The table below lists the formation energy and lattice parameter a of 8 crystals of space group F-43m that contain tellurium, calculated with SevenNet-0 in SevenNet. Unlike the other columns, the mean atomic mass is simply worked out from the formula.

<table>
<tr><th>crystal</th><th>formation energy (eV/atom)</th><th>mean atomic mass (u)</th><th>a (Å)</th></tr>
<tr><td>Nb4AlTe8</td><td>-0.4693</td><td>109</td><td>11.272</td></tr>
<tr><td>V4AlTe8</td><td>-0.3732</td><td>96</td><td>11.263</td></tr>
<tr><td>V4GaTe8</td><td>-0.3536</td><td>100</td><td>11.260</td></tr>
<tr><td>KSrLaTeO6</td><td>-1.9800</td><td>49</td><td>8.526</td></tr>
<tr><td>BaSrMgTeO6</td><td>-2.3249</td><td>47</td><td>8.136</td></tr>
<tr><td>SrLaCuTeO6</td><td>-1.9369</td><td>51</td><td>8.084</td></tr>
<tr><td>BaCaMgTeO6</td><td>-2.2726</td><td>43</td><td>8.075</td></tr>
<tr><td>BaMgCdTeO6</td><td>-1.7917</td><td>50</td><td>8.069</td></tr>
</table>

As a rule, the lattice parameter a tends to be larger where the mean atomic mass is higher. Against the tendency, the lattice parameter a of SrLaCuTeO6 is smaller than that of KSrLaTeO6 (8.084 Å against 8.526 Å), even though SrLaCuTeO6 has the higher mean atomic mass (51 u against 49 u). The largest lattice parameter a belongs to Nb4AlTe8, at 11.272 Å. The smallest belongs to BaMgCdTeO6, at 8.069 Å. For the 5 entries that contain oxygen, the lattice parameter a averages 8.178 Å. The remaining entries average 11.265 Å.